**Calculated mean nearest-neighbour distance, density and formation energy for crystals of space group P-6m2 that contain silver**

For 11 crystals of space group P-6m2 that contain silver, the mean nearest-neighbour distance, density and formation energy were calculated at the PBEsol level using SIESTA. The results are collected in the following table.

```
crystal    mean nearest-neighbour distance (Å)  density (g/cm³)  formation energy (eV/atom)
Ag3Au3Sn2                               2.9371            12.88                       -0.07
Ag3Pd3Sn2                               2.8468            10.78                       -0.25
InNi4Ag                                 2.4575             9.62                        0.19
Cu3Ag3Sn2                               2.7764             9.56                        0.06
SrAg4Au                                 2.8757             9.45                       -0.27
NbAg2AuO4                               2.0782             8.32                       -0.92
Ga2CuAgO4                               1.9554             6.73                       -1.36
Li2TaAgO4                               2.0015             5.97                       -1.70
Li2AgSbO4                               2.0931             4.87                       -1.06
Li2NbAgO4                               2.0025             4.53                       -1.67
Li2VAgO4                                1.9165             4.11                       -1.60
```

As a rule, though not without exception, a crystal with a higher formation energy also has a higher density. The trend does not hold for every pair. InNi4Ag has the higher formation energy (0.19 eV/atom against -0.07 eV/atom), yet its density is lower than that of Ag3Au3Sn2 (9.62 g/cm³ against 12.88 g/cm³). The series Li2VAgO4 -1.60 eV/atom, Li2NbAgO4 -1.67 eV/atom, Li2TaAgO4 -1.70 eV/atom varies only one element down a group of the periodic table. The formation energy falls at every step.